# Calculated Grüneisen parameter and shear modulus of crystals of four elements

This table gathers Grüneisen parameter and shear modulus for 9 crystals of four elements. All of them came from PET-OMAD-S calculations run in UPET 0.3.1.

```json
[
  {"crystal": "Mg4Cu4SnSb3 (P-43m)", "Grüneisen parameter at 300 K": 1.81, "shear modulus (GPa)": 40},
  {"crystal": "Sr2H2BrCl (P4mm)", "Grüneisen parameter at 300 K": 1.76, "shear modulus (GPa)": 21},
  {"crystal": "LuScP2O8 (I-4m2)", "Grüneisen parameter at 300 K": 1.72, "shear modulus (GPa)": 76},
  {"crystal": "TaNb3Ru4Sb4 (P-43m)", "Grüneisen parameter at 300 K": 1.57, "shear modulus (GPa)": 61},
  {"crystal": "K2Li2TeS (Imma)", "Grüneisen parameter at 300 K": 1.38, "shear modulus (GPa)": 14},
  {"crystal": "Ba2Mg4BiAs3 (Cm)", "Grüneisen parameter at 300 K": 1.31, "shear modulus (GPa)": 28},
  {"crystal": "CaMg2C3N6 (C2/m)", "Grüneisen parameter at 300 K": 1.25, "shear modulus (GPa)": 29},
  {"crystal": "ZnCdC2O6 (R-3)", "Grüneisen parameter at 300 K": 1.24, "shear modulus (GPa)": 43},
  {"crystal": "MgZnSeS (P3m1)", "Grüneisen parameter at 300 K": 0.69, "shear modulus (GPa)": 21}
]
```

The Grüneisen parameters did not follow the shear moduli in any evident way. The largest Grüneisen parameter belonged to Mg4Cu4SnSb3 (1.81), the smallest to MgZnSeS (0.69).

Whether every one of these crystals could be made was not something the calculations could answer. Some were known only on paper.